Silicon vacancies: maximum gap near the Fermi level, maximum shift of a host atom and outward shift of the neighbours

For 9 silicon vacancies, the maximum gap near the Fermi level, maximum shift of a host atom and outward shift of the neighbours were calculated with PBE, using VASP 6.6.1. The results are gathered in the table below.

```
crystal   crystal structure                                       defect  max. gap near the Fermi level (eV)  max. shift of a host atom (Å)  mean outward shift of neighbours (Å)
Si3N4                  P31c   Si vacancy (site 1 of 2), cell of 27 atoms                               2.769                            1.1                                 0.471
Si11Ge                 P3m1  Si vacancy (site 1 of 11), cell of 47 atoms                               0.499                            0.7                                 0.417
Si3Ge3N8               Imm2   Si vacancy (4-fold site), cell of 27 atoms                               1.656                            0.5                                 0.346
HfSi3O8                  P2   Si vacancy (site 1 of 3), cell of 23 atoms                               4.999                            0.3                                 0.155
Si                    I-43m   Si vacancy (site 4 of 4), cell of 45 atoms                               0.384                            0.3                                -0.182
Si7SnC8                  Pm   Si vacancy (site 1 of 7), cell of 31 atoms                               1.035                            0.3                                 0.229
SiC                  P6_3mc   Si vacancy (site 1 of 2), cell of 31 atoms                               0.754                            0.3                                 0.226
Si2GeN4                  Pm   Si vacancy (site 2 of 4), cell of 27 atoms                               2.476                            0.2                                 0.107
TiSiO4                F-43m                 Si vacancy, cell of 23 atoms                               3.556                            0.0                                -0.028
```

The outward shift of the neighbours of the Si vacancy in Si3N4, 0.471 Å, is the largest in the table, while that of the Si vacancy in Si, -0.182 Å, is the smallest. Crystals with a larger outward shift of the neighbours tend to have a larger maximum shift of a host atom as well. An exception is the Si vacancy in Si2GeN4. Its outward shift of the neighbours (0.107 Å) is larger than that of the Si vacancy in Si (-0.182 Å), while its maximum shift of a host atom (0.2 Å) is smaller than that of the Si vacancy in Si (0.3 Å).